Computed minimum direct gaps of crystals that contain oxygen

Using RPBE in GPAW, we calculated the minimum direct gaps of 9 crystals that contain oxygen, which the table below summarizes. The calculations start from structures previously relaxed with r2SCAN. The mean atomic mass is not a calculated result but follows directly from the chemical formula.

| crystal | structure | minimum direct gap (eV) | mean atomic mass (u) |
|---|---|---|---|
| TiRuO3 | Cc | 0.9 | 39.4 |
| SrSn2PbO6 | I-42m | 2.1 | 62.8 |
| TaVO5 | P2/m | 1.1 | 44.6 |
| Sr2TiO4 | I4/mmm | 2.2 | 41.0 |
| TiRuO3 | R3c | 0.5 | 39.4 |
| Zr3TiSe2O6 | Pm | 1.2 | 48.0 |
| VBO4 | I-4 | 2.9 | 21.0 |
| In2O3 | R-3c | 1.3 | 55.5 |
| Ba2MgTeO6 | Fm-3m | 2.3 | 52.3 |

Ordering the crystals by minimum direct gap does not produce a recognizable trend in the mean atomic mass. Of the crystals in the table, VBO4 has the largest minimum direct gap (2.9 eV) and TiRuO3 (R3c) the smallest minimum direct gap (0.5 eV).